Here the calculated minimum direct gaps are shown for 8 crystals that contain oxygen. The values come from PBE0@PBE calculations carried out in GPAW. The crystal structures used here were relaxed beforehand with r2SCAN+D3(BJ). Unlike the other columns, the mean atomic mass needs no calculation, since it is fixed by the formula alone.

| crystal | minimum direct gap (eV) | mean atomic mass (u) |
|---|---|---|
| MgH2O2 (P-3m1) | 7.3 | 11.66 |
| CaH2O2 (P-3m1) | 6.9 | 14.82 |
| Mg3H4O5 (P-3m1) | 6.8 | 13.08 |
| TeH2O4 (P2_12_12_1) | 4.3 | 27.66 |
| PbO (Pbcm) | 4.0 | 111.60 |
| Ge2CO2 (I-4m2) | 3.6 | 37.85 |
| MgSn3O4 (I4mm) | 3.2 | 55.55 |
| GeSnO3 (C2/m) | 2.3 | 47.87 |

The two ends of the minimum direct gap column are MgH2O2, whose value of 7.3 eV is the largest, and GeSnO3, whose value of 2.3 eV is the smallest. In this table, a higher mean atomic mass mostly goes along with a smaller minimum direct gap. One exception is PbO compared with GeSnO3: its mean atomic mass is higher, 111.60 u against 47.87 u, but its minimum direct gap of 4.0 eV is larger than the 2.3 eV of GeSnO3. If only the 4 crystals that contain hydrogen are considered, the mean minimum direct gap is 6.3 eV. The remaining crystals give a mean of 3.3 eV.